**Computed values: density of states near the Fermi level and distance to the site's neighbours of point defects in crystals that contain carbon**

The table lists 7 point defects in crystals that contain carbon with their density of states near the Fermi level and distance to the site's neighbours. All values were calculated with PBE in GPAW.

```json
[
  {"crystal": "Si2GeC", "crystal structure": "R3m", "defect": "P-doped, cell of 28 atoms", "DOS within 0.4 eV of the Fermi level (states/eV per atom)": 0.21, "mean distance to neighbours (Å)": 2.41},
  {"crystal": "Hf2CN", "crystal structure": "P4/mmm", "defect": "Cl-doped, cell of 32 atoms", "DOS within 0.4 eV of the Fermi level (states/eV per atom)": 0.24, "mean distance to neighbours (Å)": 2.53},
  {"crystal": "Si3Ge4C", "crystal structure": "Pm", "defect": "25% Sb", "DOS within 0.4 eV of the Fermi level (states/eV per atom)": 0.24, "mean distance to neighbours (Å)": 2.63},
  {"crystal": "ZrTa2C3", "crystal structure": "C2/m", "defect": "25% Sc", "DOS within 0.4 eV of the Fermi level (states/eV per atom)": 0.27, "mean distance to neighbours (Å)": 2.30},
  {"crystal": "YCI", "crystal structure": "–", "defect": "25% Cl, sheet", "DOS within 0.4 eV of the Fermi level (states/eV per atom)": 0.27, "mean distance to neighbours (Å)": 1.98},
  {"crystal": "Nb2GaC", "crystal structure": "P6_3/mmc", "defect": "12.5% Al", "DOS within 0.4 eV of the Fermi level (states/eV per atom)": 0.40, "mean distance to neighbours (Å)": 3.00},
  {"crystal": "NbVCN", "crystal structure": "R3m", "defect": "25% Sb", "DOS within 0.4 eV of the Fermi level (states/eV per atom)": 0.44, "mean distance to neighbours (Å)": 2.22}
]
```

Knowing the distance to the site's neighbours of a crystal here does not help to guess its density of states near the Fermi level. The highest density of states near the Fermi level belongs to NbVCN with 25% Sb, with 0.44 states/eV per atom. The lowest density of states near the Fermi level belongs to P-doped Si2GeC, with 0.21 states/eV per atom.